# Table of volume per atom, density and density of states near the Fermi level for crystals of space group Cmmm that contain tungsten

For 19 crystals of space group Cmmm that contain tungsten, the table gives volume per atom, density and density of states near the Fermi level as calculated with r2SCAN in the unnamed code. The mean atomic mass needs no calculation beyond the formula.

| crystal | volume per atom (Å³) | density (g/cm³) | mean atomic mass (u) | DOS within 0.2 eV of the Fermi level (states/eV per atom) |
|---|---|---|---|---|
| ZrW | 18.450 | 12.378 | 138 | 1.16 |
| TiW2 | 15.904 | 14.463 | 139 | 0.89 |
| AlW7 | 15.754 | 17.311 | 164 | 0.41 |
| VW3 | 15.265 | 16.384 | 151 | 0.46 |
| NbWO4 | 11.399 | 8.273 | 57 | 0.48 |
| AgW2 | 16.095 | 16.354 | 159 | 0.43 |
| TiW3 | 15.946 | 15.604 | 150 | 0.70 |
| TaWMo4 | 16.025 | 12.928 | 125 | 0.45 |
| WMoSi2Ge2 | 14.225 | 9.362 | 80 | 0.10 |
| AlWS4 | 19.041 | 4.928 | 57 | 0.57 |
| AlWO4 | 9.897 | 7.685 | 46 | 0.16 |
| AlWSe4 | 22.466 | 6.488 | 88 | 0.65 |
| CoW7 | 15.432 | 18.102 | 168 | 0.49 |
| ZrHf2WN4 | 11.284 | 12.657 | 86 | 0.31 |
| YWO4 | 12.976 | 7.182 | 56 | 0.40 |
| RuWO4 | 10.853 | 8.897 | 58 | 0.39 |
| Al2W | 15.006 | 8.772 | 79 | 0.55 |
| TiW7 | 15.919 | 17.403 | 167 | 0.53 |
| W3Mo | 15.853 | 16.955 | 162 | 0.44 |

- ZrW has the highest density of states near the Fermi level, 1.16 states/eV per atom, and WMoSi2Ge2 the lowest, 0.10 states/eV per atom.
- The density of states near the Fermi level mostly rises with the volume per atom: a larger volume per atom tends to mean a higher density of states near the Fermi level.
- One exception is AgW2. Its volume per atom is larger than that of Al2W, 16.095 Å³ against 15.006 Å³, but its density of states near the Fermi level is lower, 0.43 states/eV per atom against 0.55 states/eV per atom.
- The tendency also fails for AlW7 and NbWO4: with 15.754 Å³ against 11.399 Å³, AlW7 has a larger volume per atom, while its density of states near the Fermi level of 0.41 states/eV per atom is lower than NbWO4's 0.48 states/eV per atom.